Calculated Grüneisen parameter, maximum zone-centre phonon frequency without LO shift, heat capacity at 300 K and bulk modulus of crystals that contain carbon

The following table gives calculated values for 8 crystals that contain carbon. The Grüneisen parameter, maximum zone-centre phonon frequency without LO shift, heat capacity at 300 K and bulk modulus were computed with PET-OMAD-S, and all runs were performed with UPET.

```
crystal           Grüneisen parameter at 300 K  max. phonon at Γ, no LO shift (cm⁻¹)  isobaric heat capacity at 300 K (J/(K·mol of atoms))  bulk modulus (GPa)
TaC (WC type)                             1.83                                 479.9                                                 19.97                 271
TiVC2 (P4/mmm)                            2.27                                 679.0                                                 17.61                 254
Hf2TiC2N (P-3m1)                          1.54                                 661.5                                                 18.62                 241
ZrTi2C3 (I4/mmm)                          1.65                                 674.9                                                 18.29                 236
Hf2TiC3 (Immm)                            1.65                                 659.7                                                 18.90                 230
YB2C2 (P4/mbm)                            1.39                                1340.1                                                 14.44                 185
LaC2 (I4/mmm)                             2.50                                1610.3                                                 21.05                 102
CdCN2 (R-3m)                              1.14                                2031.1                                                 17.86                  92
```

The values of bulk modulus are bounded by those of TaC and CdCN2, at 271 GPa and 92 GPa respectively. Where the maximum zone-centre phonon frequency without LO shift is higher, the bulk modulus is usually lower. The comparison of TiVC2 with Hf2TiC3 runs against this tendency. Although the maximum zone-centre phonon frequency without LO shift of TiVC2 is higher, at 679.0 cm⁻¹ compared with 659.7 cm⁻¹, its bulk modulus of 254 GPa is higher than the 230 GPa of Hf2TiC3. Averaged over the 4 crystals that contain titanium, the bulk modulus is 240 GPa. For the remaining crystals the mean is 162 GPa.